## Exercise: comparing net spin moment per atom, work function and density of states near the Fermi level across films that contain manganese

We start from a table of 11 films that contain manganese. For each one it gives the net spin moment per atom, work function and density of states near the Fermi level, as calculated with LDA in SIESTA 5.4.2. Before these calculations, the structures were relaxed with a different method, PBEsol.

```
crystal            crystal structure    film  net moment per atom (μB)  work function (eV)  DOS within 0.2 eV of the Fermi level (states/eV per atom)
MnAlGe(100)                   P4/nmm   9.6 Å                      0.72                4.59                                                        0.6
MnSi(001)                      P2_13   4.5 Å                      1.03                4.47                                                        0.7
MnCoP(010)                      Pnma   6.8 Å                      0.94                4.55                                                        0.7
MnRh2Sn(110)                 Heusler   4.4 Å                      1.09                4.69                                                        0.7
Mn2Co2SiGe(11-20)              P-6m2   7.9 Å                      0.98                4.85                                                        1.0
NbMnP(010)                      Pnma   3.6 Å                      0.40                4.29                                                        1.0
NbMn(010)                       Cmmm   8.9 Å                      0.26                4.25                                                        1.2
MnFe3NiPt(110)                  P4mm   3.6 Å                      2.25                4.65                                                        1.2
MnFe2(001)                      Fmmm  17.9 Å                      1.65                4.92                                                        1.3
MnCoNiPt(110)                   Pmm2   8.5 Å                      1.51                5.03                                                        1.3
MnFeNi2(110)                    Pmmm   8.0 Å                      1.66                4.80                                                        1.4
```

As a rule, the work function and the net spin moment per atom rise together here, although the rule need not hold for every pair. Check Mn2Co2SiGe(11-20) and MnFe3NiPt(110) for yourself. Mn2Co2SiGe(11-20) has the larger work function (4.85 eV, against 4.65 eV for MnFe3NiPt(110)), yet its net spin moment per atom (0.98 μB) is smaller than that of MnFe3NiPt(110) (2.25 μB). Averaged over the 3 crystals that contain iron, the net spin moment per atom is 1.85 μB, against 0.87 μB for the remaining crystals. In this set, no crystal has a net spin moment per atom above that of MnFe3NiPt(110) (2.25 μB), and none has one below that of NbMn(010) (0.26 μB).